## Calculated effective hole mass and volume per atom of crystals that contain tin

This table covers 7 crystals that contain tin. The columns give effective hole mass and volume per atom, calculated with rev-vdW-DF2 in VASP.

```
crystal	structure	hole mass (mₑ)	volume per atom (Å³)
SnSeS	Pc	0.428	28.9
Sn8Te2Se3S3	Pm	0.321	27.9
Sn3Se4S2	P3m1	0.634	25.2
Ge7SnTeSe5S2	Pm	0.477	23.9
Ge6Sn2Se5S3	Pm	0.345	23.7
MgSnP2S6	C2	0.952	22.7
SnPbO2	Cm	1.527	18.6
```

The volume per atom is largest for SnSeS (28.9 Å³) and smallest for SnPbO2 (18.6 Å³). Crystals with a larger effective hole mass mostly have a smaller volume per atom. Sn3Se4S2 and Ge6Sn2Se5S3 break the trend. The effective hole mass is larger for Sn3Se4S2 (0.634 mₑ) than for Ge6Sn2Se5S3 (0.345 mₑ). The volume per atom is larger for Sn3Se4S2 (25.2 Å³) than for Ge6Sn2Se5S3 (23.7 Å³).